# Bulk modulus, Poisson's ratio and density across a set of crystals of three elements

VASP was used with r2SCAN+rVV10 to calculate bulk modulus, Poisson's ratio and density. The calculations cover 6 crystals of three elements. The table below gives the results.

```
crystal,structure,bulk modulus (GPa),Poisson's ratio,density (g/cm³)
H4BrN,P-43m,24.53,0.265,2.582
HfSnSe4,P-3m1,33.40,0.240,6.562
NiH2O2,P-3m1,77.87,0.246,4.140
KTaS3,cubic perovskite,92.01,0.272,4.664
HfGeN2,R-3m,177.80,0.249,9.190
NbFeSb,half-Heusler,181.52,0.286,8.699
```

Sorting by bulk modulus gives a rough picture of the density. Crystals with a higher bulk modulus mostly also have a higher density. NiH2O2 and HfSnSe4 are an example of an exception. Although the bulk modulus of NiH2O2 is higher, at 77.87 GPa against 33.40 GPa, its density is lower, at 4.140 g/cm³ against 6.562 g/cm³. For HfGeN2, the density is 9.190 g/cm³. No other crystal in the table reaches this value. At the other end, H4BrN has the lowest density, 2.582 g/cm³.